Table of formation energy and transverse speed of sound for crystals that contain copper

The table below gives the formation energy and transverse speed of sound for 13 crystals that contain copper, all of them calculated with PBE in the unnamed code.

| crystal | structure | formation energy (eV/atom) | transverse speed of sound (km/s) |
|---|---|---|---|
| InCuSe2 | I-42d | −0.4368 | 1.99 |
| TiAlCu2 | P4/mmm | −0.1870 | 2.89 |
| Sc2InCuO4 | P-6m2 | −2.4016 | 3.28 |
| AlInCu2O4 | P-3m1 | −1.4762 | 2.88 |
| Li2CuWMoO8 | P1 | −1.8903 | 2.80 |
| GaCuO2 | P6_3/mmc | −1.3024 | 3.12 |
| Ti2AlCuO6 | R3 | −2.5370 | 4.01 |
| Cu3Se2S | Cmcm | −0.1762 | 1.99 |
| CuAgSn | I4/mmm | 0.0437 | 1.27 |
| Al3CuPt | P3m1 | −0.6019 | 3.13 |
| LiZnCu2 | P4/mmm | −0.1113 | 2.31 |
| Cu2O | Pn-3m | −0.3928 | 1.18 |
| CuAgPd2 | C2/m | −0.0549 | 2.11 |

I observe a general tendency for the formation energy to be lower in crystals whose transverse speed of sound is higher, with some exceptions. An exception is CuAgPd2: its transverse speed of sound of 2.11 km/s is higher than that of Cu2O (1.18 km/s), but its formation energy is higher, −0.0549 eV/atom compared with −0.3928 eV/atom.

The 4 crystals that contain aluminium have a mean transverse speed of sound of 3.23 km/s, compared with 2.23 km/s for the remaining ones. I find a clear difference in formation energy between TiAlCu2 and AlInCu2O4, −0.1870 eV/atom against −1.4762 eV/atom, even though their transverse speeds of sound are close at 2.89 km/s and 2.88 km/s. I find the highest transverse speed of sound for Ti2AlCuO6 (4.01 km/s) and the lowest transverse speed of sound for Cu2O (1.18 km/s).